The following 10 crystals of space group C2/m that contain sulfur are listed with their formation energy and band gap, as calculated with r2SCAN in the program GPAW 26.7.0. Mean atomic masses are given for reference. They follow from the chemical formulas and are not results of the calculations.

```json
[
  {"crystal": "Li2ScAsS4", "formation energy (eV/atom)": -1.34, "mean atomic mass (u)": 32.75, "band gap (eV)": 1.843},
  {"crystal": "TlAu3S2", "formation energy (eV/atom)": -0.10, "mean atomic mass (u)": 143.23, "band gap (eV)": 0.878},
  {"crystal": "TiPt2SnS8", "formation energy (eV/atom)": -0.70, "mean atomic mass (u)": 67.77, "band gap (eV)": 0.577},
  {"crystal": "Pb8Se5S3", "formation energy (eV/atom)": -0.67, "mean atomic mass (u)": 134.29, "band gap (eV)": 0.604},
  {"crystal": "Sn8Se5S3", "formation energy (eV/atom)": -0.40, "mean atomic mass (u)": 90.04, "band gap (eV)": 0.000},
  {"crystal": "ZrWSn2S8", "formation energy (eV/atom)": -0.80, "mean atomic mass (u)": 64.08, "band gap (eV)": 0.000},
  {"crystal": "HfTiMo2S8", "formation energy (eV/atom)": -1.12, "mean atomic mass (u)": 56.23, "band gap (eV)": 0.000},
  {"crystal": "ZrTiS4", "formation energy (eV/atom)": -1.54, "mean atomic mass (u)": 44.56, "band gap (eV)": 0.556},
  {"crystal": "Ge8Se5S3", "formation energy (eV/atom)": -0.15, "mean atomic mass (u)": 67.00, "band gap (eV)": 0.000},
  {"crystal": "TiSn3Te4S4", "formation energy (eV/atom)": -0.50, "mean atomic mass (u)": 86.89, "band gap (eV)": 0.000}
]
```

The formation energy does not follow the band gap in any clear way for these crystals.